### Computed defect formation energy, maximum shift of a host atom, outward shift of the neighbours and gap between filled and empty levels for a set of tellurium vacancies in crystals that contain selenium

Calculated defect formation energy, maximum shift of a host atom, outward shift of the neighbours and gap between filled and empty levels are given below for 11 tellurium vacancies in crystals that contain selenium. All values were obtained with PBEsol using VASP.

```
crystal      crystal structure                                                       defect  defect formation energy (eV)  max. shift of a host atom (Å)  mean outward shift of neighbours (Å)  gap between filled and empty levels (eV)
Cd2PbTe2Se                  Cm                   Te vacancy (site 4 of 4), cell of 35 atoms                         1.932                           0.95                                  -0.7                                      0.73
Hg3Te2Se                  P3m1                   Te vacancy (site 1 of 2), cell of 23 atoms                         1.751                           1.13                                  -0.5                                      0.00
Zn3Hg3Te5Se               P3m1                   Te vacancy (site 4 of 5), cell of 35 atoms                         1.662                           0.78                                  -0.5                                      0.00
Zn6Te5Se                  P3m1                   Te vacancy (site 4 of 5), cell of 35 atoms                         3.102                           0.83                                  -0.4                                      0.69
Cd2TeSe                    R3m                                 Te vacancy, cell of 27 atoms                         2.010                           0.79                                  -0.4                                      0.87
Zn4CdTe4Se                 R3m                   Te vacancy (site 3 of 4), cell of 29 atoms                         3.148                           0.89                                  -0.4                                      0.46
Zn2TeSe                   P3m1                                 Te vacancy, cell of 35 atoms                         2.602                           0.74                                  -0.4                                      0.80
SnPb4Te3Se2                R3m                   Te vacancy (site 3 of 3), cell of 29 atoms                         2.044                           0.43                                  -0.2                                      0.33
Bi2Sb2Te5Se                  –  Te vacancy (next to 2 Bi and 1 Sb), sheet, cell of 19 atoms                         1.180                           0.16                                  -0.1                                      0.35
ScBiTe2Se                    –  Te vacancy (next to 1 Bi and 2 Sc), sheet, cell of 19 atoms                         2.032                           0.45                                   0.0                                      0.15
Sc2Te2Se                     –            Te vacancy (6-fold site), sheet, cell of 34 atoms                         3.269                           0.07                                   0.0                                      0.37
```

The Te vacancy in Hg3Te2Se has the largest maximum shift of a host atom in the table, at 1.13 Å, while the Te vacancy in Sc2Te2Se has the smallest, at 0.07 Å. There is a broad tendency for the outward shift of the neighbours to fall as the maximum shift of a host atom rises, with some exceptions. The tendency does not hold for the Te vacancy in Zn4CdTe4Se and the Te vacancy in Zn3Hg3Te5Se. Although the Te vacancy in Zn4CdTe4Se has a larger maximum shift of a host atom (0.89 Å, against 0.78 Å for the Te vacancy in Zn3Hg3Te5Se), its outward shift of the neighbours of -0.4 Å is larger than the -0.5 Å of the Te vacancy in Zn3Hg3Te5Se. The 3 crystals that contain cadmium have a mean maximum shift of a host atom of 0.88 Å. For the remainder the mean is 0.57 Å. All defects are taken as neutral. Their energies refer to exchange of atoms with the pure elements.